The table lists the band gap, elastic constant C11, elastic constant C12 and elastic constant C44 of 14 crystals of space group R-3 that contain oxygen. All values were calculated with PBEsol in the unnamed code.

```
crystal    band gap (eV)  C11 (GPa)  C12 (GPa)  C44 (GPa)
Sc2O3              4.142        325        125         68
La2MgSiO6          4.000        262        155         88
Ga2O3              2.695        369        149         62
Al3GaO6            4.759        428        137         86
InCuC2O6           0.315        175         98          8
Li2NbVO6           1.366        286         57        107
CdPbO3             0.000        217        127         30
LiBiO3             1.278        166         79          6
ZrZnO3             3.955        289        170         28
MgMnC2O6           2.203        232         86         45
Al2O3              5.813        458        127         95
ZnSiO3             3.901        431        163         26
In2CdSiO6          1.190        310        144         54
La2CoCuO6          0.000        251        155         60
```

For elastic constant C11, Li2NbVO6 and ZrZnO3 are almost equal (286 GPa and 289 GPa). For band gap, they are clearly apart (1.366 eV and 3.955 eV). The elastic constant C11 and the band gap tend to rise together. A crystal with a higher elastic constant C11 usually has a larger band gap too. La2CoCuO6 and LiBiO3 go against this trend. The elastic constant C11 of La2CoCuO6 is higher (251 GPa against 166 GPa). But its band gap is smaller (0.000 eV against 1.278 eV). Band gaps from PBEsol are usually smaller than measured ones. We cannot tell from these calculations whether every crystal here can be made. Some are only on paper.